### Results for crystals of two elements: minimum direct gap, elastic constant C12 and mean nearest-neighbour distance

Below you will find minimum direct gap, elastic constant C12 and mean nearest-neighbour distance of 9 crystals of two elements. The numbers come from SCAN calculations run in GPAW 26.7.0.

\begin{tabular}{lrrrr}
\hline
crystal & structure & minimum direct gap (eV) & C12 (GPa) & mean nearest-neighbour distance (Å) \\
\hline
SiC & zinc blende & 5.05 & 134.0 & 1.89 \\
LiF & rock salt & 10.07 & 46.8 & 2.01 \\
SnC & zinc blende & 0.93 & 96.8 & 2.18 \\
AlP & wurtzite & 2.92 & 61.6 & 2.37 \\
GaP & wurtzite & 1.70 & 59.8 & 2.37 \\
ZnTe & zinc blende & 1.65 & 40.1 & 2.63 \\
LiBr & rock salt & 5.88 & 17.7 & 2.74 \\
PbS & rock salt & 0.59 & 17.5 & 2.98 \\
LiI & rock salt & 5.10 & 14.1 & 3.01 \\
\hline
\end{tabular}

SiC comes out on top for elastic constant C12 with 134.0 GPa, while LiI sits at the bottom with 14.1 GPa. Sorting by elastic constant C12 mostly sorts by mean nearest-neighbour distance in reverse: crystals with a higher elastic constant C12 generally show a smaller mean nearest-neighbour distance. AlP and LiF are a case where it does not hold. AlP has 61.6 GPa for elastic constant C12 and LiF has 46.8 GPa, yet the mean nearest-neighbour distance of AlP is larger, at 2.37 Å against 2.01 Å. Taking the 4 crystals that have the rock-salt structure as one group, their mean elastic constant C12 is 24.0 GPa, while the rest of the table averages 78.5 GPa.